The following table reports calculated maximum atomic spin moment and maximum gap near the Fermi level for 11 point defects in crystals that contain oxygen, obtained with PBE in FLEUR MaX-R8.1.

| crystal | crystal structure | defect | max. spin moment of an atom (μB) | max. gap near the Fermi level (eV) |
|---|---|---|---|---|
| ZnGa2O4 | spinel | 12.5% N | 0.39 | 1.629 |
| Ba2I2O | Ibam | 25% Te | 0.43 | 2.263 |
| La2O3 | P-3m1 | As-doped, cell of 30 atoms | 0.47 | 2.494 |
| AlInO3 | R32 | 16.7% N | 0.52 | 1.183 |
| BaZrO3 | Cmmm | 16.7% N, +0.8% biaxial strain in the (110) plane | 0.57 | 1.838 |
| CdSnO3 | R-3 | Sn vacancy, cell of 29 atoms | 0.66 | 0.409 |
| Sr2CaO3 | P-3m1 | 8.33% N, −2.4% biaxial strain in the (0001) plane | 0.67 | 2.408 |
| Al2O3 | R3m | 16.7% N, −2% biaxial strain in the (0001) plane | 0.74 | 2.504 |
| LiScBi2O7 | C2 | 14.3% N | 0.83 | 2.550 |
| MnO | R-3m | Mn vacancy, cell of 27 atoms | 4.20 | 0.648 |
| CeO2 | fluorite | Gd-doped, cell of 24 atoms | 6.81 | 1.836 |

We find no evident connection between the maximum atomic spin moment and the maximum gap near the Fermi level for this set of crystals. Among the crystals considered, Gd-doped CeO2 has the largest maximum atomic spin moment (6.81 μB), whereas ZnGa2O4 with 12.5% N has the smallest maximum atomic spin moment (0.39 μB).